# Table of Fermi velocity, density and mean nearest-neighbour distance for elemental crystals

We calculated the Fermi velocity, density and mean nearest-neighbour distance of 11 elemental crystals with PBEsol as implemented in GPAW 26.7.0, and the values are collected in the table.

```
crystal  structure  mean Fermi velocity (×10⁵ m/s)  density (g/cm³)  mean nearest-neighbour distance (Å)
Ir        P4_2/mnm                           3.639           22.395                                2.644
Nb          P6/mmm                           4.642            8.676                                2.648
Cr             hcp                           3.198            7.505                                2.461
In             hcp                          13.732            7.504                                3.267
Sn        I4_1/amd                          12.907            7.387                                3.011
Sn            Cmmm                          13.641            7.121                                3.010
In            Cmce                           7.480            6.849                                2.823
Ge           Pm-3m                          14.295            6.358                                2.667
Se            C2/m                           6.047            6.015                                2.662
Sr             hcp                           2.519            2.784                                4.175
Cs             hcp                           5.108            2.034                                5.341
```

The density tended to be lower where the mean nearest-neighbour distance was larger, with some exceptions. Compared with Se, In (hcp) had a larger mean nearest-neighbour distance (3.267 Å against 2.662 Å) but a higher density (7.504 g/cm³ against 6.015 g/cm³), contrary to the trend. The density was highest for Ir (22.395 g/cm³) and lowest for Cs (2.034 g/cm³).